The 7 crystals that contain titanium in the table below are compared by their mean nearest-neighbour distance, formation energy, density and effective hole mass, which were computed with GPAW 26.7.0 at the PBEsol level.

```
crystal	mean nearest-neighbour distance (Å)	formation energy (eV/atom)	density (g/cm³)	hole mass (mₑ)
ZrTiSnPbO6 (Pmm2)	2.013	-2.44	6.904	0.48
TiPbTeO2 (P4mm)	2.215	-1.64	7.211	0.48
TiRuO3 (R3c)	1.968	-2.07	6.537	0.59
SrCaTi2O6 (P4mm)	2.036	-3.20	4.537	1.36
HfTi2SiO8 (Immm)	1.877	-3.03	5.787	1.77
HfTi2SiO8 (Pmm2)	1.884	-3.03	5.198	1.87
MgTi2CdO6 (R3)	1.916	-2.64	5.055	1.92
```

- In most cases, the crystals with a higher density are also the ones whose formation energy is higher, so the two properties tend to rise together.
- One exception can be seen when comparing HfTi2SiO8 (Immm) with MgTi2CdO6. Although HfTi2SiO8 (Immm) has the higher density (5.787 g/cm³ against 5.055 g/cm³), its formation energy of -3.03 eV/atom is lower than that of MgTi2CdO6, which is -2.64 eV/atom.
- The two ends of the range of density are TiPbTeO2, with the highest density of 7.211 g/cm³, and SrCaTi2O6, with the lowest density of 4.537 g/cm³.